## Minimum direct gap, volume per atom and density of crystals of space group P3m1

The minimum direct gap, volume per atom and density shown for the following 6 crystals of space group P3m1 were obtained by calculation, with PBE as the method and the unnamed code as the code.

```
crystal,minimum direct gap (eV),volume per atom (Å³),density (g/cm³)
Ti2Si3C5,1.146,11.557,3.45
Al3Ga2InN6,1.268,11.863,4.89
MgZn2Sn3O6,0.777,16.764,5.01
Al3SbAs2,0.601,25.631,3.81
HgPbS2,0.798,31.341,6.25
CsAu3SbCl,0.891,35.804,6.81
```

Crystals with a larger volume per atom tend to have a higher density as well. For Al3SbAs2 and Al3Ga2InN6, the relation is reversed. The volume per atom of Al3SbAs2 is larger (25.631 Å³ against 11.863 Å³), but its density is lower (3.81 g/cm³ against 4.89 g/cm³). Mean atomic mass divided by volume per atom gives the density. For mass in u and volume in Å³, a factor of 1.6605 converts this to g/cm³. At 6.81 g/cm³, the density of CsAu3SbCl is the highest in the set. At the other end is Ti2Si3C5, with 3.45 g/cm³.